### Mean nearest-neighbour distance and effective electron mass for a set of crystals of space group Cm

Calculations with PBEsol in GPAW were carried out for 10 crystals of space group Cm, and the resulting mean nearest-neighbour distance and effective electron mass are collected in the table.

| crystal | mean nearest-neighbour distance (Å) | electron mass (mₑ) |
|---|---|---|
| Ga4In2As3P3 | 2.4309 | 0.1 |
| Cd2SeS | 2.5497 | 0.1 |
| Rb3Ge3I6Br2Cl | 2.8733 | 0.1 |
| Zn4Te3S | 2.4754 | 0.1 |
| YScIn2N4 | 2.2793 | 0.2 |
| ScAlN2 | 2.0873 | 0.3 |
| YSc3InN5 | 2.2400 | 0.4 |
| NaLi3S6 | 2.3045 | 0.4 |
| YScC3N6 | 1.4115 | 0.9 |
| Ti2SnPb3O9 | 2.0254 | 1.3 |

Where a crystal has a larger effective electron mass than another, its mean nearest-neighbour distance is in most cases smaller. Exceptions exist, such as NaLi3S6 compared with ScAlN2. The effective electron mass of NaLi3S6 (0.4 mₑ) is larger than that of ScAlN2 (0.3 mₑ), but its mean nearest-neighbour distance (2.3045 Å) is larger than 2.0873 Å. The largest mean nearest-neighbour distance in the table is found for Rb3Ge3I6Br2Cl (2.8733 Å), and the smallest mean nearest-neighbour distance for YScC3N6 (1.4115 Å).